The table holds 8 crystals that contain silicon. It lists their densities of states near the Fermi level. Quantum ESPRESSO was used to compute these with PBEsol. The mean atomic mass is not a calculated result. It follows from the formula.

```
crystal            DOS within 0.2 eV of the Fermi level (states/eV per atom)  mean atomic mass (u)
CdNi2SiO6 (P-3m1)                                                       0.45                    35
ScAuSi (P-6m2)                                                          0.38                    90
HfCoIr2Si4 (Pm)                                                         0.36                    92
Ni6SiTe2 (I4mm)                                                         0.58                    71
NbWMoSi6 (Fmm2)                                                         0.29                    60
Si3Ge2PbC2 (Pmm2)                                                       0.19                    58
Si3Ge4Sn2C (Imm2)                                                       0.12                    62
CoPtSiGe (P2_1)                                                         0.38                    89
```

Knowing the density of states near the Fermi level does not help to predict the mean atomic mass for these crystals. The mean density of states near the Fermi level is 0.23 states/eV per atom for the 3 crystals that contain germanium. It is 0.41 states/eV per atom for the others. The highest density of states near the Fermi level belongs to Ni6SiTe2, with 0.58 states/eV per atom. The lowest belongs to Si3Ge4Sn2C, with 0.12 states/eV per atom.